The minimum direct gap and electron affinity of films with (110) faces

For 9 films with (110) faces, we collect here the minimum direct gap and electron affinity as calculated with PBE+D3(BJ) using SIESTA 5.4.2.

```json
[
  {"crystal": "Li2O(110)", "crystal structure": "antifluorite", "film": "8.2 Å", "minimum direct gap (eV)": 3.695, "electron affinity (eV)": 1.1},
  {"crystal": "CaGeN2(110)", "crystal structure": "I-42d", "film": "3.8 Å", "minimum direct gap (eV)": 1.500, "electron affinity (eV)": 2.6},
  {"crystal": "KNa2Cl3(110)", "crystal structure": "–", "film": "8 Å, Na at the surface", "minimum direct gap (eV)": 3.507, "electron affinity (eV)": 2.3},
  {"crystal": "Rb2KCl3(110)", "crystal structure": "–", "film": "8 Å, Rb at the surface", "minimum direct gap (eV)": 4.692, "electron affinity (eV)": 0.3},
  {"crystal": "AlP(110)", "crystal structure": "zinc blende", "film": "5.8 Å", "minimum direct gap (eV)": 0.593, "electron affinity (eV)": 5.0},
  {"crystal": "Ba2AgSb(110)", "crystal structure": "Heusler", "film": "14.8 Å", "minimum direct gap (eV)": 0.472, "electron affinity (eV)": 2.1},
  {"crystal": "InP(110)", "crystal structure": "zinc blende", "film": "8.3 Å", "minimum direct gap (eV)": 1.375, "electron affinity (eV)": 3.7},
  {"crystal": "SnC(110)", "crystal structure": "zinc blende", "film": "3.6 Å, H-capped", "minimum direct gap (eV)": 3.448, "electron affinity (eV)": 2.0},
  {"crystal": "KCl(110)", "crystal structure": "–", "film": "8 Å, K at the surface", "minimum direct gap (eV)": 4.542, "electron affinity (eV)": 0.7}
]
```

In this set the minimum direct gap and the electron affinity pull in opposite directions: where the minimum direct gap is larger, the electron affinity is mostly smaller. Not every crystal follows this pattern. Compare CaGeN2(110) and Ba2AgSb(110), whose minimum direct gap values are 1.500 eV and 0.472 eV, respectively. Although the minimum direct gap of CaGeN2(110) is larger, its electron affinity (2.6 eV) is larger than that of Ba2AgSb(110) (2.1 eV). Among these crystals, Rb2KCl3(110) has the largest minimum direct gap at 4.692 eV, while Ba2AgSb(110) has the smallest at 0.472 eV.